For 16 films with (110) faces, I calculated density of states near the Fermi level and work function with vdW-DF2 in SIESTA, and the table collects them. The crystal structures had been relaxed with PBEsol before these calculations.

```
crystal,crystal structure,film,DOS within 0.2 eV of the Fermi level (states/eV per atom),work function (eV)
ScN(110),rock salt,11.1 Å,0.1,3.228
Sn(110),Ia-3,"11.2 Å, H-capped",0.1,4.651
NiPtSi2(110),P4mm,4.6 Å,0.2,4.874
NiSi2(110),fluorite,9.5 Å,0.3,4.798
BaZnPdSb2(110),P4/nmm,7.1 Å,0.5,3.622
NiSi(110),Pnma,5.6 Å,0.5,4.721
Nb4SbO5(110),–,"10 Å, Sb at the surface",0.5,4.182
MnNi(110),CsCl type,10.1 Å,0.6,4.422
TaNb4O5(110),–,"10 Å, Ta at the surface",0.6,3.417
NbO(110),–,"10 Å, Nb at the surface",0.6,3.199
TiWSi4(110),F222,6.1 Å,0.6,4.263
Nb4WO5(110),–,"10 Å, W at the surface",0.6,4.106
MnCo2Si(110),Heusler,7.9 Å,0.7,4.679
MnFe2NiPt2(110),P4/mmm,7.6 Å,0.9,4.670
Mn2CoPd(110),P4/mmm,8.3 Å,0.9,4.476
Fe2CoNi(110),Pmmm,8.1 Å,1.0,4.827
```

For NbO(110) the work function is 3.199 eV, the smallest in the set, whereas NiPtSi2(110) reaches 4.874 eV, the largest. Comparing density of states near the Fermi level with work function across the table, I don't see a clear pattern. The 6 crystals that contain nickel have a mean work function of 4.719 eV, the others one of 3.982 eV.